# Band gap and formation energy computed for crystals that contain oxygen

Calculations with PBEsol in CP2K 2026.2 give the band gap and formation energy of the 12 crystals that contain oxygen shown in the table. Note on the columns: the mean atomic mass is obtained from the formula, not from the calculations.

```
crystal	band gap (eV)	formation energy (eV/atom)	mean atomic mass (u)
Lu2MgHfO6 (R3)	4.48	-3.426	65
YTaO4 (I4_1/a)	4.45	-3.384	56
TaNbB2O8 (I-4m2)	2.93	-2.720	35
TaNbB2O8 (Pmma)	2.82	-2.720	35
HfTi3O8 (I-42m)	2.49	-3.213	38
CdSO3 (P2_1/m)	2.44	-1.240	38
LaNbSi2O8 (I-4m2)	2.29	-2.778	35
ScGa2InO6 (P-3m1)	1.88	-2.270	40
KLiNb2O6 (R32)	1.87	-2.534	33
TiSiPb2O6 (Fm-3m)	1.57	-2.226	59
KTiSn2O6 (Amm2)	0.00	-1.753	42
ScAlGeO (R-3m)	0.00	-1.476	40
```

Of all entries, CdSO3 has the highest formation energy (−1.240 eV/atom) and Lu2MgHfO6 the lowest (−3.426 eV/atom). Crystals with a larger band gap tend to have a lower formation energy. The trend does not hold for every pair. CdSO3 has the larger band gap (2.44 eV against 1.87 eV), yet its formation energy is higher than that of KLiNb2O6 (−1.240 eV/atom against −2.534 eV/atom). The tendency fails for TaNbB2O8 (I-4m2) and HfTi3O8 too. Although the band gap of TaNbB2O8 (I-4m2), 2.93 eV, is larger than that of HfTi3O8, 2.49 eV, the formation energy of TaNbB2O8 (I-4m2), −2.720 eV/atom, is higher than that of HfTi3O8, −3.213 eV/atom. Split the table into the 3 crystals that contain tantalum and the rest. The mean formation energy is −2.941 eV/atom for the first group and −2.324 eV/atom for the second.